Values of minimum optical phonon frequency and band gap for a set of crystals of space group R-3c

The table lists minimum optical phonon frequency and band gap for 19 crystals of space group R-3c. I calculated every value with PBEsol, running VASP 6.6.1.

```
crystal   min. optical phonon at Γ (cm⁻¹)  band gap (eV)
BaCO3                               -66.7           4.34
InF3                                109.9           4.14
LuGaO3                             -142.5           3.75
La2O3                               113.5           3.70
LiPO3                               128.1           3.67
MgGeO3                             -110.1           2.50
AlBiO3                             -112.8           2.47
ScBiO3                             -147.2           1.96
SrTiO3                              -62.7           1.94
SrSnO3                              -32.6           1.87
CrBO3                               265.1           1.38
YAlSe3                              -96.7           0.69
PtPb4O6                             -44.5           0.30
LuAsO3                             -304.9           0.21
VBO3                                249.6           0.00
CdSeO3                             -421.7           0.00
LuPO3                              -568.5           0.00
LiWO3                              -119.6           0.00
Pd2PtBi3                             52.2           0.00
```

Looking at minimum optical phonon frequency, CrBO3 comes out highest at 265.1 cm⁻¹ and LuPO3 lowest at -568.5 cm⁻¹. No clear link shows up between the minimum optical phonon frequency and the band gap in this set. Any negative entries among the phonon frequencies are how imaginary frequencies are listed. Where they appear, the structure is not stable in this form.